We start from a table of 9 crystals of space group Pm-3m. The columns give the Debye temperature, mean nearest-neighbour distance, shear modulus and Poisson's ratio, which were obtained from PET-MAD-S 1.6 calculations run in UPET 0.3.1.

```
crystal  elastic Debye temperature (K)  mean nearest-neighbour distance (Å)  shear modulus (GPa)  Poisson's ratio
Ti4BN3                           897.3                                 2.15                175.0            0.218
Ta3MoC4                          494.6                                 2.22                143.0            0.277
Sc3HfN4                          754.7                                 2.25                180.7            0.181
Zr3TaC4                          615.4                                 2.32                157.1            0.210
In4CN3                           466.8                                 2.34                 90.0            0.280
ThY3N4                           497.3                                 2.49                105.7            0.209
Na4BrF3                          348.5                                 2.56                 20.6            0.253
As                               259.7                                 2.71                 27.8            0.331
La3TlC                           256.5                                 2.82                 41.8            0.226
```

The mean nearest-neighbour distance ranges from 2.15 Å for Ti4BN3 up to 2.82 Å for La3TlC. Here the two properties run against each other: where the Debye temperature is higher, the mean nearest-neighbour distance is usually smaller. A departure from this is found for Zr3TaC4 and Ta3MoC4. Although the Debye temperature of Zr3TaC4 is higher (615.4 K versus 494.6 K), its mean nearest-neighbour distance is larger (2.32 Å versus 2.22 Å).